This table covers 12 crystals of two elements. Listed are mean nearest-neighbour distance and density of states near the Fermi level, calculated at the PBEsol level with VASP.

<table>
<tr><th>crystal</th><th>mean nearest-neighbour distance (Å)</th><th>DOS within 0.2 eV of the Fermi level (states/eV per atom)</th></tr>
<tr><td>Na3Sb (Pmm2)</td><td>3.268</td><td>0.2</td></tr>
<tr><td>Ni2W3 (Immm)</td><td>2.593</td><td>0.7</td></tr>
<tr><td>ZrCd2 (cubic Laves)</td><td>2.954</td><td>1.3</td></tr>
<tr><td>Cu3Bi2 (P-3m1)</td><td>2.639</td><td>0.4</td></tr>
<tr><td>NiCu4 (R-3m)</td><td>2.489</td><td>0.5</td></tr>
<tr><td>IrPb (P6/mmm)</td><td>2.798</td><td>0.4</td></tr>
<tr><td>YCd (CsCl type)</td><td>3.196</td><td>1.1</td></tr>
<tr><td>Si2C (I4/mmm)</td><td>1.745</td><td>0.5</td></tr>
<tr><td>Sb2Se3 (Immm)</td><td>2.859</td><td>0.6</td></tr>
<tr><td>Pd4S (P-42_1c)</td><td>2.337</td><td>0.5</td></tr>
<tr><td>Y3Cu2 (P6_3/m)</td><td>2.761</td><td>1.2</td></tr>
<tr><td>VSe2 (rutile)</td><td>2.405</td><td>0.9</td></tr>
</table>

Mean nearest-neighbour distance does not follow density of states near the Fermi level in any clear way across this table.